Formation energy, density and volume per atom across a set of crystals that contain aluminium

Using MACE 0.3.16 with MACE-MPA-0, the formation energy, density and volume per atom were calculated for 18 crystals that contain aluminium. The table below shows what came out. The mean atomic mass in the table comes from the formula of each crystal, not from the calculations.

```
crystal,structure,formation energy (eV/atom),density (g/cm³),volume per atom (Å³),mean atomic mass (u)
CrAl2N3,Pmmn,-0.9201,4.813,8.51,24.66
ScAl7N8,Cm,-1.4595,3.236,11.09,21.62
La2AlGaO6,R-3,-3.1493,6.710,11.64,47.05
Sc3AlB2N6,Cm,-1.2406,3.092,11.97,22.29
La2ScAlO6,C2/m,-3.5587,6.037,12.26,44.58
AlCu,R-3m,-0.1266,5.496,13.68,45.26
AlRu7,P-6m2,-0.0872,10.962,13.91,91.81
Al2Ni7Pb2,P-6m2,-0.0421,9.305,14.26,79.93
Al3Cu,P-3m1,-0.0439,3.993,15.02,36.12
Ta2NbAl9,Fmmm,-0.3733,6.304,15.31,58.14
Al2GaInPN3,Pm,-0.5107,4.150,15.58,38.94
Ta12AlAgPt2,P2/m,-0.2015,16.213,17.26,168.53
ScHfV2Al4Sb4,C222,-0.1019,6.566,19.39,76.69
Al2Au2SeS3,C2,-0.5795,5.807,22.27,77.88
Mg14AlSb,P-6m2,-0.0240,2.260,22.46,30.56
AlGaSbP3,Imm2,-0.1971,3.698,23.31,51.90
AlGa4BSb6,Cm,-0.0153,5.224,27.74,87.27
AlInBiP,P3m1,-0.0542,5.597,28.32,95.44
```

Of all the crystals in the table, Ta12AlAgPt2 has the highest density, at 16.213 g/cm³, and Mg14AlSb has the lowest density, at 2.260 g/cm³. There is a tendency in the table: where the mean atomic mass is higher, the density is usually higher as well. It is a tendency, not a strict law, so some crystals may not follow it. We can see an exception when we compare AlGa4BSb6 with La2AlGaO6. AlGa4BSb6 has the higher mean atomic mass (87.27 u against 47.05 u), and yet its density of 5.224 g/cm³ is lower than the 6.710 g/cm³ of La2AlGaO6. Why is AlGa4BSb6 the less dense of the two, even though its atoms are heavier? The answer is the room they take up. The volume per atom is 27.74 Å³ for AlGa4BSb6, against 11.64 Å³ for La2AlGaO6. Density is the mean atomic mass divided by the volume per atom, so the extra room more than makes up for the heavier atoms. On average, the density is 3.823 g/cm³ for the 4 crystals that contain nitrogen and 6.727 g/cm³ for all the others.